The table below lists the density and mean nearest-neighbour distance of 9 crystals of space group C2/m that contain nitrogen, calculated with MACE-MPA-0 in MACE.

| crystal | density (g/cm³) | mean nearest-neighbour distance (Å) |
|---|---|---|
| HfTiN2 | 9.8 | 2.1617 |
| HfTi2Nb3N6 | 8.3 | 2.1280 |
| ScGaIn2N4 | 7.0 | 2.2342 |
| Ti4CrMoN6 | 6.2 | 2.0785 |
| Y4AlN5 | 5.5 | 2.3288 |
| LaCN | 5.4 | 1.7391 |
| Sc5InN6 | 5.0 | 2.2366 |
| Sc5GaN6 | 4.7 | 2.2217 |
| Sc5AlN6 | 4.2 | 2.1955 |

Within this set, the mean nearest-neighbour distance shows no evident dependence on the density. Taking the 3 crystals that contain titanium as a group gives a mean density of 8.1 g/cm³, compared with 5.3 g/cm³ for the rest of the table. HfTiN2 shows the highest density, 9.8 g/cm³, whereas Sc5AlN6 shows the lowest, 4.2 g/cm³.